The formation energy and volume per atom of crystals that contain calcium

The following table summarises the formation energy and volume per atom obtained so far for 10 crystals that contain calcium. Every value comes from a calculation with MACE-MPA-0, run in MACE 0.3.16.

```
crystal     structure  formation energy (eV/atom)  volume per atom (Å³)
BaCaTi2O6         R3m                     −3.2195                 12.73
CaMg3O4         Pm-3m                     −2.7658                 10.96
SrCaScReO6      F-43m                     −2.7610                 13.05
Ca2GeO4        P6_3mc                     −2.4424                 15.28
CaLaSn2O6         R32                     −2.4196                 13.92
Ca2PdO3          Immm                     −2.2259                 13.46
CaPtO3           Cmcm                     −1.7300                 11.79
CaLi4HgSn2       R-3m                     −0.4211                 20.98
CaLi4CdSn2       R-3m                     −0.4014                 20.63
CaZn4Cu          Cmmm                     −0.2324                 17.27
```

Among these crystals, CaZn4Cu has the highest formation energy, at −0.2324 eV/atom, while BaCaTi2O6 has the lowest, at −3.2195 eV/atom. As the formation energy becomes higher, the volume per atom generally becomes larger as well, though a few crystals may depart from this pattern. This tendency does not hold everywhere. CaPtO3 has a higher formation energy than Ca2GeO4 (−1.7300 eV/atom against −2.4424 eV/atom), yet its volume per atom of 11.79 Å³ is smaller than the 15.28 Å³ of Ca2GeO4. If we group together the 7 crystals that contain oxygen, their mean formation energy comes to −2.5092 eV/atom, while the other crystals average −0.3516 eV/atom.